## Crystals that contain lanthanum compared by formation energy and volume per atom

Using PET-OMat-S in UPET 0.3.1, we obtained the formation energy and volume per atom of 10 crystals that contain lanthanum. The table shows them. Unlike the other columns, the mean atomic mass needs no calculation. The formula gives it.

| crystal | structure | mean atomic mass (u) | formation energy (eV/atom) | volume per atom (Å³) |
|---|---|---|---|---|
| La7Pd3 | P6_3mc | 129.16 | −0.52 | 31.11 |
| LaGa | Cmcm | 104.32 | −0.59 | 28.04 |
| LaAuSn | P6_3mc | 151.53 | −0.88 | 26.48 |
| LaPt | Cmcm | 167.00 | −1.18 | 25.51 |
| LaAlGe | P-6m2 | 79.51 | −0.71 | 23.67 |
| LaAl2Ga2 | P-3m1 | 66.46 | −0.31 | 23.26 |
| La2AlFeSe6 | Fm-3m | 83.45 | −0.96 | 23.14 |
| LaSi2 | I4_1/amd | 65.03 | −0.66 | 21.71 |
| SrLaPd4As4 | C2/m | 95.19 | −0.84 | 20.19 |
| LaNiC2 | Amm2 | 55.41 | −0.32 | 13.95 |

For volume per atom, La7Pd3 stands at the top with 31.11 Å³. LaNiC2 stands at the bottom with 13.95 Å³. Volume per atom and mean atomic mass mostly rise together. A larger volume per atom usually comes with a higher mean atomic mass. Compare LaAl2Ga2 with SrLaPd4As4. The volume per atom of LaAl2Ga2 is larger, at 23.26 Å³ against 20.19 Å³. But its mean atomic mass is lower, at 66.46 u against 95.19 u.